For 9 crystals that contain silicon, the table lists density of states near the Fermi level and Fermi velocity. These are calculated values, obtained with vdW-DF-cx in SIESTA. The structures had already been relaxed with r2SCAN before any of these calculations. The mean atomic masses come straight from the chemical formulae rather than from the calculations.

| crystal | DOS within 0.2 eV of the Fermi level (states/eV per atom) | mean Fermi velocity (×10⁵ m/s) | mean atomic mass (u) |
|---|---|---|---|
| TiSiN2 (R-3m) | 0.2 | 3.93 | 25.99 |
| Ti2SiGe (Immm) | 0.6 | 3.42 | 49.11 |
| ZrNbSiC (R3m) | 0.7 | 3.18 | 56.06 |
| Nb2SiC (R-3m) | 0.6 | 4.43 | 56.48 |
| Zr2SiGe (Immm) | 0.4 | 4.30 | 70.79 |
| HfNbSiC (R3m) | 0.7 | 3.29 | 77.87 |
| Ta2SiC (R-3m) | 0.7 | 5.24 | 100.50 |
| PdPtSi (I-4m2) | 0.4 | 6.81 | 109.86 |
| Ta2SiGe (Immm) | 0.5 | 6.81 | 115.65 |

On the whole, crystals with a higher mean atomic mass also have a higher Fermi velocity, though not without exceptions. Take ZrNbSiC and TiSiN2, which do not fit: the mean atomic mass of ZrNbSiC is higher (56.06 u, against 25.99 u for TiSiN2), whilst its Fermi velocity is lower (3.18 ×10⁵ m/s, against 3.93 ×10⁵ m/s).

There's a further case with HfNbSiC and Nb2SiC. Of the two, HfNbSiC has the higher mean atomic mass, 77.87 u compared with 56.48 u, but its Fermi velocity of 3.29 ×10⁵ m/s is lower than the 4.43 ×10⁵ m/s of Nb2SiC. Split the table into the 3 crystals that contain niobium and the rest, and the mean Fermi velocity is 3.63 ×10⁵ m/s in the first group and 5.08 ×10⁵ m/s in the second.